# Mean nearest-neighbour distance and formation energy in crystals of three elements, computed values

Each row is one of 17 crystals of three elements. The columns give the mean nearest-neighbour distance and formation energy. These are calculated values (PBEsol, VASP).

```
crystal	mean nearest-neighbour distance (Å)	formation energy (eV/atom)
Si6GeC7 (R3m)	1.891	-0.18
Li2FeO2 (P-3m1)	1.938	-1.49
BaMnO3 (P6_3mc)	2.088	-2.35
RbCuO (I4/mmm)	2.155	-0.98
In5C3N (P6_3mc)	2.189	0.78
NbGe2B (P3m1)	2.291	0.23
Co6PdRu (Pmm2)	2.444	0.14
InNi2Cu (P-6m2)	2.472	0.11
Hf4As4C (I4/mmm)	2.482	-0.29
FeNi2Pd (R3m)	2.488	0.06
Ni2PdPt (R3m)	2.503	0.03
LaNi2Cu3 (Cmmm)	2.515	-0.23
K2Sb4S7 (C2/c)	2.571	-0.57
Si4Sn5Pb7 (P3m1)	2.728	0.34
Sb4Te3Se3 (C2)	2.740	-0.08
AuSn8Sb (C222)	2.904	-0.02
YBi3Se4 (Pm-3m)	3.008	-0.51
```

In5C3N has the highest formation energy in the table, with 0.78 eV/atom. BaMnO3 has the lowest formation energy, with −2.35 eV/atom. We find no clear link between formation energy and mean nearest-neighbour distance in this data. Of the crystals listed, 3 contain oxygen. Their formation energy averages −1.61 eV/atom, against −0.01 eV/atom for the others.